# Density of states near the Fermi level, Fermi velocity, Poisson's ratio and product of resistivity and mean free path calculated for crystals of space group P-3m1

The table below lists the density of states near the Fermi level, Fermi velocity, Poisson's ratio and product of resistivity and mean free path of 7 crystals of space group P-3m1, all calculated with PBEsol in VASP 6.6.1.

| crystal | DOS within 0.2 eV of the Fermi level (states/eV per atom) | mean Fermi velocity (×10⁵ m/s) | Poisson's ratio | resistivity × mean free path (×10⁻¹⁶ Ω m²) |
|---|---|---|---|---|
| AgAuSn2 | 0.4 | 10.50 | 0.3753 | 10.89 |
| In2CuAg | 0.4 | 10.45 | 0.4224 | 8.10 |
| InAg2Au | 0.3 | 10.40 | 0.4091 | 9.51 |
| NiPdSn2 | 0.5 | 7.51 | 0.3459 | 9.20 |
| Nb2Mo | 0.8 | 5.58 | 0.3766 | 5.63 |
| VMoC2 | 0.7 | 3.12 | 0.2471 | 7.28 |
| KTiS2 | 0.7 | 2.86 | 0.2483 | 17.49 |

The Fermi velocity and the Poisson's ratio mostly rose together: crystals with a higher Fermi velocity generally showed a higher Poisson's ratio. AgAuSn2 did not follow this tendency. Its Fermi velocity was higher than that of InAg2Au (10.50 ×10⁵ m/s against 10.40 ×10⁵ m/s), yet its Poisson's ratio was lower, at 0.3753 against 0.4091.